Worked example on point defects in crystals that contain palladium: defect formation energy, maximum shift of a host atom and outward shift of the neighbours

The table below listed the defect formation energy, maximum shift of a host atom and outward shift of the neighbours of 17 point defects in crystals that contain palladium, all calculated with PET-MAD-S 1.6 in UPET 0.3.1.

| crystal | crystal structure | defect | defect formation energy (eV) | max. shift of a host atom (Å) | mean outward shift of neighbours (Å) |
|---|---|---|---|---|---|
| PdPtIr2Si4 | Pm | Pt-on-Pd antisite, cell of 32 atoms | -0.41 | 0.03 | 0.01 |
| Pd | P6_3/mmc | Pd vacancy (site 2 of 2), cell of 35 atoms | 1.52 | 0.05 | -0.05 |
| Pd4Pt | R-3m | Pd vacancy (next to 9 Pd and 3 Pt), cell of 34 atoms | 1.26 | 0.06 | -0.05 |
| Ga5Pd | I4/mcm | Ga-on-Pd antisite, cell of 24 atoms | 2.76 | 0.07 | 0.06 |
| Ti3Pd3Pt2Si8 | Pm | Pt-on-Pd antisite (6-fold site), cell of 32 atoms | -0.39 | 0.11 | 0.00 |
| Al3Pd4Si | R3 | Pd vacancy (next to 5 Al, 6 Pd and 2 Si), cell of 31 atoms | 2.26 | 0.12 | -0.04 |
| Sr2Pd4SbAs2P | P4mm | Sr vacancy (17-fold site), cell of 29 atoms | 3.46 | 0.12 | -0.01 |
| NaPd3O4 | Pm-3n | Pd-on-Na antisite, cell of 32 atoms | 4.39 | 0.13 | -0.13 |
| TiPdGe | P-62m | Pd-on-Ge antisite (next to 6 Pd and 3 Ti), cell of 27 atoms | 0.89 | 0.14 | 0.03 |
| Li2AlPd | F-43m | Li-on-Pd antisite, cell of 32 atoms | 1.85 | 0.15 | 0.09 |
| LaScPd6 | P4/mmm | Sc-on-Pd antisite (next to 8 Pd and 4 Sc), cell of 32 atoms | -0.47 | 0.20 | 0.03 |
| PdPt2IrSi4 | Pm | Si vacancy (site 3 of 4), +2% biaxial strain in the (001) plane, cell of 31 atoms | 1.92 | 0.21 | 0.04 |
| PdPtGe2 | Pmn2_1 | Pd vacancy, cell of 31 atoms | 1.37 | 0.27 | -0.08 |
| NiPd2PtSi4 | Pm | Pd vacancy (next to 2 Pd, 2 Pt and 6 Si), cell of 31 atoms | 2.12 | 0.27 | -0.08 |
| PdPt3Si2 | Amm2 | Si-on-Pd antisite (site 1 of 2), cell of 36 atoms | 1.95 | 0.34 | 0.02 |
| PdTe | P4_2/m | Te vacancy, cell of 31 atoms | 2.74 | 0.55 | -0.04 |
| ThAl8Pd4 | I4/mmm | Th-on-Pd antisite, cell of 26 atoms | 4.24 | 1.02 | 0.23 |

Sorting the crystals by outward shift of the neighbours left their maximum shift of a host atom values in no recognisable order. At one end of the range stood the Th-on-Pd antisite in ThAl8Pd4, with an outward shift of the neighbours of 0.23 Å, the largest outward shift of the neighbours in the table. At the other end stood the Pd-on-Na antisite in NaPd3O4, with -0.13 Å. The 3 crystals that contain aluminium had a mean outward shift of the neighbours of 0.09 Å, against -0.02 Å for the rest. The defects were neutral, and their energies were for atoms exchanged with the pure elements.